For 8 point defects in crystals that contain silicon I calculated the outward shift of the neighbours and maximum shift of a host atom with rigid-ion Morse in LAMMPS. The results are in the table that follows.

| crystal | crystal structure | defect | mean outward shift of neighbours (Å) | max. shift of a host atom (Å) |
|---|---|---|---|---|
| Si3SnO8 | Immm | Sn-on-Si antisite (4-fold site), cell of 36 atoms | 0.19 | 0.188 |
| BaTiSi3O9 | P-6c2 | Ti-on-Si antisite, cell of 28 atoms | 0.15 | 0.174 |
| Si2GeSnO8 | Cmm2 | Sn-on-Si antisite (site 1 of 2), cell of 24 atoms | 0.13 | 0.176 |
| SiGeSn2O8 | Pm | Sn-on-Ge antisite, cell of 48 atoms | 0.12 | 0.237 |
| Si2GeO6 | C2 | Ge-on-Si antisite, cell of 36 atoms | 0.10 | 0.159 |
| Si3GeO8 | C2/m | Ge-on-Si antisite (site 2 of 2), cell of 36 atoms | 0.04 | 0.048 |
| SiGe3O8 | P2/m | Si-on-Ge antisite (site 2 of 2), cell of 48 atoms | -0.04 | 0.044 |
| TiSiO4 | F-43m | Si-on-Ti antisite, cell of 24 atoms | -0.14 | 0.139 |

Of all entries, the Sn-on-Si antisite in Si3SnO8 shows the largest outward shift of the neighbours (0.19 Å), while the Si-on-Ti antisite in TiSiO4 shows the smallest outward shift of the neighbours (-0.14 Å). I see a tendency for the maximum shift of a host atom to follow the outward shift of the neighbours: where the outward shift of the neighbours is larger, the maximum shift of a host atom is mostly larger too.

Not every crystal fits. Compared with the Sn-on-Ge antisite in SiGeSn2O8, the Ti-on-Si antisite in BaTiSi3O9 has a larger outward shift of the neighbours (0.15 Å versus 0.12 Å) but a smaller maximum shift of a host atom (0.174 Å versus 0.237 Å). Taking only the 3 crystals that contain tin, I get a mean outward shift of the neighbours of 0.15 Å, compared with 0.02 Å for all other entries.